## Crystals of space group Amm2, with calculated mean nearest-neighbour distance, Young's modulus and electronic permittivity

The following 9 crystals of space group Amm2 were calculated with PBEsol in VASP, and the table reports their mean nearest-neighbour distance, Young's modulus and electronic permittivity.

| crystal | mean nearest-neighbour distance (Å) | Young's modulus (GPa) | electronic relative permittivity |
|---|---|---|---|
| Ba2BiSbCl2O4 | 2.4361 | 57.7 | 4.26 |
| Mg2ZnCdO4 | 1.9856 | 76.9 | 3.91 |
| ZnSiO3 | 1.7059 | 114.4 | 2.90 |
| BaZr2PbO6 | 2.1645 | 184.1 | 5.50 |
| BaSn2PbO6 | 2.1700 | 192.1 | 5.31 |
| Ba2TiSnO6 | 2.1250 | 215.7 | 5.10 |
| BaSrZr2O6 | 2.2125 | 216.2 | 4.78 |
| Ba2HfTiO6 | 2.1254 | 234.9 | 5.15 |
| NaTa2AgO6 | 2.1338 | 253.8 | 5.93 |

Of all entries, NaTa2AgO6 shows the highest electronic permittivity (5.93). At the other end stands ZnSiO3, with 2.90. A higher electronic permittivity usually goes with a higher Young's modulus in this table. One departure concerns BaZr2PbO6 and BaSrZr2O6. The electronic permittivity is 5.50 for BaZr2PbO6 and 4.78 for BaSrZr2O6, while the Young's modulus is 184.1 GPa and 216.2 GPa respectively, so the Young's modulus of BaZr2PbO6 is lower despite the higher electronic permittivity. A further exception is Ba2BiSbCl2O4 compared with ZnSiO3: the electronic permittivity of Ba2BiSbCl2O4 is higher (4.26 against 2.90), yet its Young's modulus is lower (57.7 GPa against 114.4 GPa).

Calculations of this kind do not show whether all of these crystals can be made, and some of them exist only on paper.